# Density of states near the Fermi level, Fermi velocity and net spin moment per atom across a set of crystals that contain iron

For this exercise we calculated the density of states near the Fermi level, Fermi velocity and net spin moment per atom of 9 crystals that contain iron with PBE, using FLEUR MaX-R8.1, and collected the results in the table. The structures used here were not relaxed with the same method: they had been relaxed with PBEsol beforehand.

```
crystal	structure	DOS within 0.2 eV of the Fermi level (states/eV per atom)	mean Fermi velocity (×10⁵ m/s)	net moment per atom (μB)
FePd	C2/m	0.657	3.83	1.6
FeAu	R-3m	0.906	3.78	1.4
FePt	I4_1/amd	0.852	3.14	1.6
Fe2TeSe	P-6m2	0.968	2.80	0.8
MnFe3	P2/m	1.048	2.72	1.7
FeCoPt2	Heusler	1.314	2.64	1.4
Fe2NiRu	P2/m	1.315	2.50	1.2
Fe2CoRu	P4/mmm	1.318	2.46	1.9
Fe2SeO	R-3m	0.867	2.35	1.6
```

For these crystals, the Fermi velocity and the net spin moment per atom appear to vary independently of each other. Fe2NiRu (2.50 ×10⁵ m/s) and Fe2CoRu (2.46 ×10⁵ m/s) are close in Fermi velocity, yet they stand well apart in net spin moment per atom, at 1.2 μB and 1.9 μB. Of the crystals in the table, Fe2CoRu has the largest net spin moment per atom, 1.9 μB, and Fe2TeSe has the smallest, 0.8 μB.